Listed here are 9 point defects in crystals that contain silver with their defect formation energy and maximum shift of a host atom. I obtained every value from r2SCAN calculations run in VASP 6.6.1.

```
crystal    crystal structure                                      defect  defect formation energy (eV)  max. shift of a host atom (Å)
ZnAg3               P6_3/mmc            O interstitial, cell of 25 atoms                          -0.7                           0.31
Ag                       fcc            O interstitial, cell of 28 atoms                           0.2                           0.18
CdAg3               P6_3/mmc                Ag vacancy, cell of 23 atoms                           0.6                           0.11
Cu3AgO2                 R-3m         Ag-on-Cu antisite, cell of 24 atoms                           0.6                           0.23
Ag5PS4Cl2               Amm2  Ag vacancy (3-fold site), cell of 35 atoms                           1.0                           0.65
SrAg4SbAs                R3m         Ag-on-As antisite, cell of 28 atoms                           1.4                           0.48
Ag3AsO4                P-43n            O interstitial, cell of 33 atoms                           1.6                           0.32
AgAuTe4                 P2/c           Te interstitial, cell of 25 atoms                           1.8                           2.78
Na3AgS2                 Ibam                 S vacancy, cell of 23 atoms                           3.8                           0.40
```

I see a general tendency for maximum shift of a host atom and defect formation energy to increase together. The O interstitial in ZnAg3 and the Ag vacancy in CdAg3 go against this: the O interstitial in ZnAg3 has the larger maximum shift of a host atom of the two (0.31 Å against 0.11 Å), yet its defect formation energy is lower (-0.7 eV against 0.6 eV). There is a further exception in my results. For the Ag vacancy in Ag5PS4Cl2 I obtain a maximum shift of a host atom of 0.65 Å and a defect formation energy of 1.0 eV, whereas for the O interstitial in Ag3AsO4 the values are 0.32 Å and 1.6 eV. So the Ag vacancy in Ag5PS4Cl2 has the larger maximum shift of a host atom, yet its defect formation energy is lower than that of the O interstitial in Ag3AsO4. Of all entries, the Te interstitial in AgAuTe4 shows the largest maximum shift of a host atom (2.78 Å) and the Ag vacancy in CdAg3 the smallest (0.11 Å).

I treat the defects as neutral and give their energies for atoms exchanged with the pure elements.